Values for density of states near the Fermi level, work function and maximum atomic spin moment of 7 films with (100) faces come from LDA calculations run in Quantum ESPRESSO. Relaxation was done separately, with PBEsol.

```
crystal          crystal structure                    film  DOS within 0.2 eV of the Fermi level (states/eV per atom)  work function (eV)  max. spin moment of an atom (μB)
FeNi3Pt(100)                     –  7 Å, Pt at the surface                                                      1.418                 5.6                              2.66
FeNi4(100)                       –  7 Å, Ni at the surface                                                      1.417                 5.2                              2.67
AlCo2Ni(100)                I4/mmm                   7.0 Å                                                      1.345                 4.9                              1.36
Co2Ru(100)                    C2/m                   9.0 Å                                                      1.320                 4.9                              1.74
AlCo2Pt(100)                I4/mmm                   9.1 Å                                                      1.236                 5.0                              1.43
MgMn2InGe2(100)                  –  8 Å, In at the surface                                                      0.702                 4.7                              2.61
MgMnGe(100)                      –  8 Å, Mg at the surface                                                      0.656                 4.5                              2.53
```

The largest work function belongs to FeNi3Pt(100) (5.6 eV) and the smallest to MgMnGe(100) (4.5 eV). The work function and the density of states near the Fermi level tend to move together: larger work function, higher density of states near the Fermi level. An exception: AlCo2Pt(100) has a larger work function than AlCo2Ni(100) (5.0 eV, 4.9 eV), and still its density of states near the Fermi level is lower (1.236 states/eV per atom, 1.345 states/eV per atom). The 3 crystals that contain nickel have a mean work function of 5.2 eV, the others 4.8 eV.